All values below come from PET-OMat-S calculations in UPET and give the elastic constant C12, shear modulus, longitudinal speed of sound and mean nearest-neighbour distance of 9 crystals of space group P4/nmm.

```
crystal    C12 (GPa)  shear modulus (GPa)  longitudinal speed of sound (km/s)  mean nearest-neighbour distance (Å)
InBi              35                11.22                               2.512                                3.170
NaEuInHg           9                12.22                               2.387                                3.310
NaAgSe            14                16.70                               3.329                                2.877
NaZnGe             9                19.88                               3.777                                2.782
SrTiBePb2         49                21.74                               3.257                                2.861
ThSb2             66                28.42                               3.536                                3.190
ZrCuSn2           69                42.19                               4.301                                2.821
NiIrAs           178                49.84                               4.532                                2.387
TaSeN            141                69.64                               4.931                                2.377
```

Across the table, shear moduli and elastic constants C12 mostly rise together. Exceptions exist, among them NaZnGe and InBi. The shear modulus of NaZnGe is higher (19.88 GPa versus 11.22 GPa), while its elastic constant C12 is lower (9 GPa versus 35 GPa).